## The Poisson's ratio and Debye temperature of crystals of three elements

Each of the 18 crystals of three elements below appears with its Poisson's ratio and Debye temperature. The values come from calculations with PET-OMAD-S in UPET 0.3.1.

| crystal | structure | Poisson's ratio | elastic Debye temperature (K) |
|---|---|---|---|
| HfGaPd2 | Heusler | 0.45 | 150.4 |
| Cd3HgS4 | P-43m | 0.37 | 198.4 |
| In3SbP2 | P3m1 | 0.30 | 236.4 |
| Na4Br3F | Pm-3m | 0.26 | 247.7 |
| In4SbN3 | P-43m | 0.35 | 268.6 |
| SnSO | P2_13 | 0.38 | 286.9 |
| Zn3TeS2 | P3m1 | 0.30 | 292.0 |
| Ga2AsP | P-4m2 | 0.26 | 349.2 |
| ScInN2 | P-4m2 | 0.36 | 390.5 |
| ZrHf3Si4 | Pm | 0.25 | 398.0 |
| Ni3IrSi8 | Pm-3m | 0.34 | 430.3 |
| HfTaC2 | P-3m1 | 0.25 | 484.6 |
| ZrHf3C4 | Pm-3m | 0.22 | 523.4 |
| TaNbB2 | P4/mmm | 0.22 | 575.9 |
| AlCuO2 | R-3m | 0.31 | 599.4 |
| MgGeO3 | R-3 | 0.27 | 680.6 |
| ScTi3N4 | Pm-3m | 0.20 | 904.7 |
| TiVB2 | C2/m | 0.17 | 921.3 |

TiVB2 has the lowest Poisson's ratio of the set and HfGaPd2 the highest, with 0.17 and 0.45. Crystals with a higher Debye temperature tend to have a lower Poisson's ratio.

Ni3IrSi8 and Na4Br3F run against this trend: Ni3IrSi8 has the higher Debye temperature (430.3 K against 247.7 K), yet its Poisson's ratio is higher, 0.34 against 0.26. A further exception involves AlCuO2 and ZrHf3Si4. The Debye temperature of AlCuO2 is higher than that of ZrHf3Si4 (599.4 K versus 398.0 K), but the Poisson's ratio of AlCuO2, at 0.31, is higher than the 0.25 of ZrHf3Si4. Averaged over the 3 crystals that contain sulfur, the Poisson's ratio comes to 0.35, compared with 0.28 for the rest.